Calculated density and mean nearest-neighbour distance of crystals of space group P4/mmm

For 10 crystals of space group P4/mmm, the density and mean nearest-neighbour distance were calculated with rSCAN using VASP. The results are tabulated below.

```
crystal     density (g/cm³)  mean nearest-neighbour distance (Å)
BaAl2SnO6              6.37                                 2.00
Ca2ScNbO6              4.00                                 2.12
CoRu2W                14.06                                 2.64
ZrHf2Pb3O9             9.61                                 2.22
Sr2ScNbO6              5.04                                 2.14
Ba2ScNbO6              5.97                                 2.18
ZnCdO2                 7.48                                 2.26
TaNbNi2               11.59                                 2.69
BaZrAl2O6              6.03                                 2.00
Ti3GeSnC3              6.06                                 2.26
```

Across the table, the density ranged from 4.00 g/cm³ for Ca2ScNbO6 to 14.06 g/cm³ for CoRu2W. Crystals with a larger mean nearest-neighbour distance mostly had a higher density as well. Ba2ScNbO6 (mean nearest-neighbour distance 2.18 Å, density 5.97 g/cm³) and BaAl2SnO6 (mean nearest-neighbour distance 2.00 Å, density 6.37 g/cm³) did not fit: the crystal with the larger mean nearest-neighbour distance had the lower density. For the 7 entries that contain oxygen, the mean density came to 6.36 g/cm³. For the others it came to 10.57 g/cm³.